I computed the net spin moment per atom and band gap for 15 sheets that contain chromium with LDA, using CP2K, and collect the results in the following table. The geometries come from a prior relaxation with rev-vdW-DF2.

```
crystal	form	net moment per atom (μB)	band gap (eV)
CrPI	2 layers	0.667	0.000
TiCrTe4	2 layers	0.418	0.000
CrTe2	4 layers	0.810	0.000
CrPSe4	single layer	0.499	0.000
CrCuTe2	3 layers	0.750	0.000
CrBiS2Br2	single layer	0.500	0.000
CrCoS2Br2	single layer	0.000	0.000
MnCrP2S6	single layer	0.701	0.000
CrSBr	single layer	1.000	0.279
CrSiTe3	single layer	0.600	0.527
CrPS4	single layer	0.500	0.581
Cr3AlCl4O4	single layer	0.750	0.686
CrAgP2Se6	single layer	0.300	0.826
CrBr3	2 layers	0.750	1.244
CrCl3	2 layers	0.750	1.501
```

I find the largest net spin moment per atom for CrSBr (1.000 μB) and the smallest for CrCoS2Br2 (0.000 μB). Sorting the crystals by band gap does not bring their net spin moment per atom into any recognisable order.